**Calculated effective electron mass, band gap and layer spacing of sheets that contain antimony**

The following table holds calculated effective electron mass, band gap and layer spacing for 8 sheets that contain antimony. The calculations used r2SCAN+D3(BJ) and were run in the unnamed code.

| crystal | form | electron mass (mₑ) | band gap (eV) | layer spacing (Å) |
|---|---|---|---|---|
| Bi3SbTe6 | 2 layers | 0.11 | 0.8 | 10.5059 |
| InSbS | 2 layers | 0.23 | 1.8 | 5.6474 |
| Bi3SbTe3Se3 | 2 layers | 0.12 | 0.7 | 10.1346 |
| Sb4Se3S3 | 3 layers | 0.16 | 0.5 | 9.7188 |
| Sb6Te4Se4S | 2 layers | 0.13 | 0.6 | 9.9758 |
| Sb2Te3 | 2 layers | 0.10 | 0.6 | 10.3555 |
| Bi2Sb2Te5Se | 3 layers | 0.11 | 0.6 | 10.3671 |
| BiSbS2I2 | 2 layers | 0.34 | 2.0 | 8.6094 |

The layer spacing and the effective electron mass mostly move in opposite directions: crystals with a larger layer spacing usually show a smaller effective electron mass. Bi3SbTe6 and Sb2Te3 go against this tendency: Bi3SbTe6 has the larger layer spacing of the two (10.5059 Å against 10.3555 Å), yet its effective electron mass, 0.11 mₑ, is larger than that of Sb2Te3, 0.10 mₑ. Taking the 5 crystals that contain tellurium as a group, their mean layer spacing is 10.2678 Å, against 7.9919 Å for all others. The largest layer spacing in the table belongs to Bi3SbTe6, the smallest layer spacing to InSbS.